## Computed density and lattice parameter c, crystals of space group P2_1/m that contain copper

The table lists density and lattice parameter c for 6 crystals of space group P2_1/m that contain copper, calculated with r2SCAN in the unnamed code.

```
crystal	density (g/cm³)	c (Å)
Al2Cu	4.585	6.5931
Ti2CoCu	6.570	6.5374
Ti2NiCu	6.585	6.5730
Ti2CuRu	7.349	6.8189
CuAg2Sn	9.536	6.1652
Ti2CuIr	9.830	6.7134
```

The density ranges from 4.585 g/cm³ for Al2Cu to 9.830 g/cm³ for Ti2CuIr. The density and the lattice parameter c show no clear relation in this table.